### Crystals that contain silicon, calculated Fermi velocity and density of states at the Fermi level

We calculated Fermi velocity and density of states at the Fermi level for 6 crystals that contain silicon with PBE, using GPAW 26.7.0. The table gives the results. The calculations use structures relaxed with PBEsol. The mean atomic mass is not a calculated result but follows from the formula.

```json
[
  {"crystal": "CoSi", "structure": "P6_3/mmc", "mean Fermi velocity (×10⁵ m/s)": 3.508, "mean atomic mass (u)": 44, "DOS at the Fermi level (states/eV per atom)": 0.8},
  {"crystal": "CoSi", "structure": "rock salt", "mean Fermi velocity (×10⁵ m/s)": 4.684, "mean atomic mass (u)": 44, "DOS at the Fermi level (states/eV per atom)": 0.6},
  {"crystal": "TaSi2", "structure": "fluorite", "mean Fermi velocity (×10⁵ m/s)": 5.648, "mean atomic mass (u)": 79, "DOS at the Fermi level (states/eV per atom)": 0.8},
  {"crystal": "NiSi", "structure": "Pmmn", "mean Fermi velocity (×10⁵ m/s)": 5.870, "mean atomic mass (u)": 43, "DOS at the Fermi level (states/eV per atom)": 0.3},
  {"crystal": "NiSi", "structure": "P6_3/mmc", "mean Fermi velocity (×10⁵ m/s)": 7.127, "mean atomic mass (u)": 43, "DOS at the Fermi level (states/eV per atom)": 0.5},
  {"crystal": "TaSi2", "structure": "P6/mmm", "mean Fermi velocity (×10⁵ m/s)": 8.935, "mean atomic mass (u)": 79, "DOS at the Fermi level (states/eV per atom)": 0.4}
]
```

Where the density of states at the Fermi level is higher, the Fermi velocity is mostly lower. An exception: the density of states at the Fermi level of TaSi2 (fluorite) is higher than that of CoSi (rock salt) (0.8 states/eV per atom against 0.6 states/eV per atom), whereas its Fermi velocity is higher (5.648 ×10⁵ m/s against 4.684 ×10⁵ m/s).